# Calculated work function, surface energy and density of states near the Fermi level for films that contain iridium

We consider 10 films that contain iridium. Their work function, surface energy and density of states near the Fermi level were computed in Quantum ESPRESSO at the PBEsol level and are listed below.

| crystal | crystal structure | film | work function (eV) | surface energy (J/m²) | DOS within 0.2 eV of the Fermi level (states/eV per atom) |
|---|---|---|---|---|---|
| CaHfZnIr(110) | F-43m | 9.4 Å | 3.2 | 0.92 | 0.93 |
| TiIrO4(010) | Cmmm | 6.5 Å | 6.0 | 0.94 | 0.62 |
| LiBeCuIr(110) | F-43m | 9.8 Å | 3.8 | 1.63 | 0.33 |
| Mn2CoIrGe2(11-20) | P-6m2 | 4.1 Å | 4.7 | 1.72 | 0.92 |
| NiIrGe(001) | P4/nmm | 18.3 Å | 5.0 | 1.82 | 0.85 |
| PtIr(010) | Pmmn | 7.7 Å | 5.7 | 2.79 | 1.36 |
| PtIr3(010) | Pmmn | 7.7 Å | 5.7 | 3.04 | 1.36 |
| Co3IrRu(110) | I4mm | 5.5 Å | 5.1 | 3.12 | 1.64 |
| CoIr(001) | C2/m | 17.3 Å | 5.2 | 3.33 | 1.40 |
| IrRu(110) | P4/mmm | 5.7 Å | 5.3 | 3.57 | 1.37 |

On the whole, the density of states near the Fermi level is higher where the surface energy is higher. This is a tendency, not a law. Compare LiBeCuIr(110) and CaHfZnIr(110). The surface energy of LiBeCuIr(110) is higher, at 1.63 J/m² against 0.92 J/m². Yet its density of states near the Fermi level is lower: 0.33 states/eV per atom against 0.93 states/eV per atom.

IrRu(110) is a further exception. Its surface energy is higher than that of Co3IrRu(110), 3.57 J/m² against 3.12 J/m². Yet its density of states near the Fermi level is lower, 1.37 states/eV per atom against 1.64 states/eV per atom. The surface energy reaches its maximum for IrRu(110) and its minimum for CaHfZnIr(110). The two values are 3.57 J/m² and 0.92 J/m².